# Calculated density of states near the Fermi level and maximum shift of a host atom of point defects in crystals that contain calcium

For 9 point defects in crystals that contain calcium, I calculated the density of states near the Fermi level and maximum shift of a host atom with r2SCAN as implemented in the unnamed code. The results are collected in the following table.

```
crystal    crystal structure                                      defect  DOS within 0.4 eV of the Fermi level (states/eV per atom)  max. shift of a host atom (Å)
CaCuP               P6_3/mmc                 P vacancy, cell of 23 atoms                                                        0.3                          0.132
Ca3Al2Ge2               Immm           Ge interstitial, cell of 36 atoms                                                        0.3                          1.217
CaTl               CsCl type                Tl vacancy, cell of 31 atoms                                                        0.5                          0.037
Ca6SiBiN2              Fm-3m         Bi-on-Si antisite, cell of 40 atoms                                                        0.4                          0.053
CaRh2            cubic Laves         Rh-on-Ca antisite, cell of 24 atoms                                                        1.0                          0.124
CaAl2Ni3              P6/mmm                Ni vacancy, cell of 35 atoms                                                        0.4                          0.161
CaSi2                   R-3m           Si interstitial, cell of 25 atoms                                                        0.2                          1.348
CaMg2               P6_3/mmc  Mg vacancy (6-fold site), cell of 35 atoms                                                        0.6                          0.043
CaNi3O4                Pm-3n                Ni vacancy, cell of 31 atoms                                                        0.2                          0.150
```

I obtain the largest maximum shift of a host atom for the Si interstitial in CaSi2, with 1.348 Å, and the smallest for the Tl vacancy in CaTl, with 0.037 Å. Looking at the maximum shifts of a host atom and densities of states near the Fermi level together, a larger maximum shift of a host atom is mostly accompanied by a lower density of states near the Fermi level. For the Ge interstitial in Ca3Al2Ge2 and the Ni vacancy in CaNi3O4, the trend is reversed: the Ge interstitial in Ca3Al2Ge2 has the larger maximum shift of a host atom of the two (1.217 Å and 0.150 Å), but the density of states near the Fermi level of the Ge interstitial in Ca3Al2Ge2 (0.3 states/eV per atom) is higher than that of the Ni vacancy in CaNi3O4 (0.2 states/eV per atom).